Listed here are 9 crystals that contain zinc with their net spin moment per atom, density and mean nearest-neighbour distance. These are calculated values, obtained with PBE in VASP, not measurements. Unlike the other columns, the mean atomic mass was not calculated but simply taken from the formula.

```
crystal    structure  net moment per atom (μB)  density (g/cm³)  mean atomic mass (u)  mean nearest-neighbour distance (Å)
EuZn2Ge2      P4/nmm                       1.4            7.094                 85.60                                 2.68
Zn5FeTe6        P3m1                       0.3            5.419                 95.70                                 2.66
MnZnCrAl9      P-6m2                       0.2            3.609                 34.60                                 2.60
ZnFe6Ge         P2/m                       1.7            7.996                 59.13                                 2.47
MnZnSeS         P3m1                       1.2            4.176                 57.84                                 2.44
MnZnGaCoN       Pmmm                       0.5            7.197                 52.60                                 2.10
ZnFe3C         Pm-3m                       0.8            7.572                 48.99                                 2.04
Na2VZnO4       P-6m2                       0.0            3.494                 28.29                                 1.96
ZnNiC2O6         R-3                       0.2            4.255                 24.41                                 1.46
```

The density and the net spin moment per atom tend to go together here. Where the density is higher, the net spin moment per atom is mostly larger as well. Zn5FeTe6 and MnZnSeS show an exception. The density is higher for Zn5FeTe6 (5.419 g/cm³, against 4.176 g/cm³ for MnZnSeS), yet the net spin moment per atom of Zn5FeTe6 is smaller: 0.3 μB against 1.2 μB.

The same departure from the tendency also appears for ZnFe3C and EuZn2Ge2: the density of ZnFe3C is higher (7.572 g/cm³ versus 7.094 g/cm³), but its net spin moment per atom is smaller, at 0.8 μB compared with 1.4 μB. A similar density does not guarantee a similar net spin moment per atom. For MnZnSeS and ZnNiC2O6 the density is 4.176 g/cm³ and 4.255 g/cm³, while the net spin moment per atom is 1.2 μB and 0.2 μB.